# Computed density of states near the Fermi level, net spin moment per atom and degree of spin polarisation near the Fermi level for a set of crystals that contain iron

I calculated the density of states near the Fermi level, net spin moment per atom and degree of spin polarisation near the Fermi level of 7 crystals that contain iron with PBE, using SIESTA, and the values are collected below. The crystal structures had been relaxed with LDA before these calculations. The mean atomic mass requires no calculation beyond the formula itself.

```
crystal              DOS within 0.2 eV of the Fermi level (states/eV per atom)  net moment per atom (μB)  mean atomic mass (u)  degree of spin polarisation (%)
La2Fe3AuSi4 (P-4m2)                                                        0.7                     0.161                  75.5                                5
Li2InFeO4 (I-4m2)                                                          0.5                     0.511                  31.1                               39
BaLaFe2O6 (Fm-3m)                                                          0.3                     0.639                  48.4                               46
HfTiFe2O6 (R3)                                                             0.5                     0.778                  43.4                               51
Fe2NiPdPt2 (Cm)                                                            0.9                     1.280                 111.2                               54
Fe3NiPdPt (P3m1)                                                           0.6                     1.613                  88.0                               55
FeCoC2O6 (R-3)                                                             0.7                     0.700                  23.5                              100
```

- At the top of the range in net spin moment per atom is Fe3NiPdPt with 1.613 μB, at the bottom La2Fe3AuSi4 with 0.161 μB.
- In general, where the degree of spin polarisation near the Fermi level is higher, the net spin moment per atom tends to be larger too.
- An exception to this tendency: FeCoC2O6 has a degree of spin polarisation near the Fermi level of 100 %, above the 54 % of Fe2NiPdPt2, but its net spin moment per atom (0.700 μB) is smaller than that of Fe2NiPdPt2 (1.280 μB).